**Crystals that contain arsenic: calculated bulk modulus and elastic constant C44**

For 9 crystals that contain arsenic we calculated the bulk modulus and elastic constant C44 with MACE-MPA-0, using MACE. The results are collected in the table below.

```
crystal,bulk modulus (GPa),C44 (GPa)
Zr5As3C2 (R-3m),150.8,114.86
Li2TaAsO6 (P4/m),152.4,86.17
WAs (I4_1md),206.2,77.37
BaNi2AsP (P4mm),81.9,41.54
YSc2Al2As5 (R3m),79.7,32.12
Al2Ga3SbAs4 (R3m),64.4,26.11
ZnGeAsP (P3m1),65.0,21.77
KMn2As2 (I4/mmm),31.5,20.58
Li2NbAsO6 (R3),74.4,13.48
```

The bulk modulus spans a range from 31.5 GPa for KMn2As2 up to 206.2 GPa for WAs. In most rows, a higher elastic constant C44 is paired with a higher bulk modulus. Treat this as a tendency, not a rule. A counterexample: Zr5As3C2 (elastic constant C44 114.86 GPa, bulk modulus 150.8 GPa) and WAs (elastic constant C44 77.37 GPa, bulk modulus 206.2 GPa). The elastic constant C44 of Zr5As3C2 is higher, yet its bulk modulus is lower. Al2Ga3SbAs4 and Li2NbAsO6 are a further exception. The elastic constant C44 is higher for Al2Ga3SbAs4 (26.11 GPa) than for Li2NbAsO6 (13.48 GPa), but the bulk modulus does not follow, since 64.4 GPa for Al2Ga3SbAs4 is lower than 74.4 GPa for Li2NbAsO6. These results do not establish that each crystal can be made. Some of them exist only as calculated structures.